Calculated formation energy and volume per atom for crystals of space group I4/mmm

Calculated here with PBEsol in VASP 6.6.1: formation energy and volume per atom of 11 crystals of space group I4/mmm, one row per crystal. The column for mean atomic mass is fixed by each formula and was not calculated.

| crystal | formation energy (eV/atom) | volume per atom (Å³) | mean atomic mass (u) |
|---|---|---|---|
| MnAl2Ni3 | -0.48 | 11.7 | 47 |
| LiReBiSb | 0.28 | 21.3 | 131 |
| Hf2TiN2O | -2.12 | 10.8 | 75 |
| Ca2InPO2 | -1.76 | 17.4 | 43 |
| Ba2HfTe4 | -1.27 | 37.0 | 138 |
| VPt3 | -0.47 | 14.4 | 159 |
| Ti2Pb3O7 | -2.16 | 13.1 | 69 |
| V2O5 | -2.18 | 15.2 | 26 |
| Cd4PtRh | -0.19 | 20.8 | 125 |
| Au8Pt | 0.01 | 16.7 | 197 |
| NbAs2 | -0.47 | 16.3 | 81 |

The highest formation energy in the table belongs to LiReBiSb (0.28 eV/atom), the lowest formation energy to V2O5 (-2.18 eV/atom). Crystals with a higher formation energy tend to have a higher mean atomic mass as well, though not in every case. Compared with Ba2HfTe4, NbAs2 has a higher formation energy, -0.47 eV/atom against -1.27 eV/atom, and nevertheless a lower mean atomic mass, 81 u against 138 u. A further pair goes against the trend as well. Compared with Hf2TiN2O, MnAl2Ni3 has the higher formation energy, -0.48 eV/atom against -2.12 eV/atom, but its mean atomic mass, at 47 u, is lower than the 75 u of Hf2TiN2O. Averaged over the 4 crystals that contain oxygen, the formation energy is -2.06 eV/atom. The remaining crystals average -0.37 eV/atom.